The following table contains the elastic constant C13, mean nearest-neighbour distance and elastic constant C11 of 13 crystals of space group P4/mmm. None of the values are measured. They were obtained from calculations with PET-OMat-S in UPET.

```
crystal       C13 (GPa)  mean nearest-neighbour distance (Å)  C11 (GPa)
Sn2Pb2TeSe2S      14.83                                 3.01       73.2
LaCrSO2           27.34                                 2.25      265.7
SrCuO2            38.78                                 2.14      233.8
In4NiCu           40.54                                 2.71       99.1
Sr3HfMn2O9        63.59                                 2.11      265.0
MnAl              92.12                                 2.62      299.5
NiPd2Sn          120.68                                 2.79      206.0
Fe6CuPt          129.38                                 2.54      172.6
Ti4CN3           135.20                                 2.12      488.4
Co3Cu            138.90                                 2.47      308.6
Ti4CoNiRh2       147.27                                 2.65      181.3
Fe2Ni9Pt         149.04                                 2.49      259.9
CoIrSi4          155.08                                 2.35      242.2
```

The values of mean nearest-neighbour distance span the interval between Sr3HfMn2O9, at 2.11 Å, and Sn2Pb2TeSe2S, at 3.01 Å. In general, the elastic constant C11 is lower where the mean nearest-neighbour distance is larger, with some exceptions. Not every pair follows this rule. With 2.62 Å against 2.14 Å, MnAl has a larger mean nearest-neighbour distance than SrCuO2, but its elastic constant C11 is higher: 299.5 GPa compared with 233.8 GPa. Co3Cu and Sr3HfMn2O9 also do not follow the tendency. Of the two, Co3Cu has the larger mean nearest-neighbour distance, 2.47 Å against 2.11 Å. Its elastic constant C11, however, is higher, at 308.6 GPa against 265.0 GPa for Sr3HfMn2O9. Although Sr3HfMn2O9 and Ti4CN3 are almost equal in mean nearest-neighbour distance, at 2.11 Å and 2.12 Å, their elastic constant C11 differs markedly: 265.0 GPa against 488.4 GPa.